Drude plasma energy, product of resistivity and mean free path and volume per atom computed for a set of crystals of two elements

The table below lists the Drude plasma energy, product of resistivity and mean free path and volume per atom of 15 crystals of two elements, all calculated with PBE in VASP 6.6.1. The volumes here come from PBE, which usually gives them slightly larger than measured. The densities are therefore slightly too low.

```
crystal             Drude plasma energy (eV)  resistivity × mean free path (×10⁻¹⁶ Ω m²)  volume per atom (Å³)
Co3Re (Imm2)                           4.804                                        7.19                  11.7
CoRu (P-3m1)                           6.336                                        5.57                  12.5
GaRu (CsCl type)                       7.311                                        5.82                  13.9
VW (CsCl type)                         7.619                                        5.82                  14.6
Ni2Ge3 (P-3m1)                         6.470                                        8.30                  15.1
TiGa (P4/mmm)                          4.856                                        9.64                  15.8
AgW3 (Cu3Au type)                      6.222                                        8.47                  16.2
HfSi2 (Cmcm)                           3.885                                       21.60                  16.4
AuMo (CsCl type)                       6.342                                        5.10                  16.9
CoSe2 (Pnnm)                           3.454                                       14.71                  17.3
Ga2Ag (R-3m)                           8.720                                        8.37                  18.3
CdAg (R-3m)                            8.966                                        9.23                  19.4
LuAu (CsCl type)                       5.773                                       11.68                  22.1
LaTl3 (Cu3Au type)                     5.391                                       13.34                  29.4
KNa3 (Fm-3m)                           4.428                                       19.96                  44.5
```

The volume per atom ranges from 11.7 Å³ for Co3Re up to 44.5 Å³ for KNa3. The product of resistivity and mean free path and the volume per atom mostly rise together here, with a few crystals out of step. An exception to watch for is Co3Re. Its product of resistivity and mean free path of 7.19 ×10⁻¹⁶ Ω m² is above the 5.10 ×10⁻¹⁶ Ω m² of AuMo, and still its volume per atom (11.7 Å³) is smaller than that of AuMo (16.9 Å³).